Formation energy and mean nearest-neighbour distance of crystals of space group P6/mmm: calculated values

We calculated the formation energy and mean nearest-neighbour distance of 7 crystals of space group P6/mmm with PBEsol, running VASP, and the values are set out in the table below. The mean atomic mass was not a result of the calculations. It followed directly from the formula.

| crystal | mean atomic mass (u) | formation energy (eV/atom) | mean nearest-neighbour distance (Å) |
|---|---|---|---|
| SrIn2 | 106 | -0.44 | 3.1053 |
| KYAg10 | 101 | -0.02 | 2.8441 |
| KYAu10 | 175 | -0.26 | 2.8428 |
| Sr2PtGe3 | 98 | 0.09 | 2.7067 |
| KYCu10 | 64 | 0.05 | 2.5392 |
| GdFe5 | 73 | 0.00 | 2.4769 |
| HfC2 | 68 | 0.67 | 2.0311 |

Crystals with a higher formation energy tended to have a smaller mean nearest-neighbour distance. One exception was Sr2PtGe3: its formation energy was higher than that of GdFe5 (0.09 eV/atom against 0.00 eV/atom), yet its mean nearest-neighbour distance, 2.7067 Å, was larger than the 2.4769 Å of GdFe5. Of all the crystals listed, SrIn2 had the largest mean nearest-neighbour distance and HfC2 the smallest.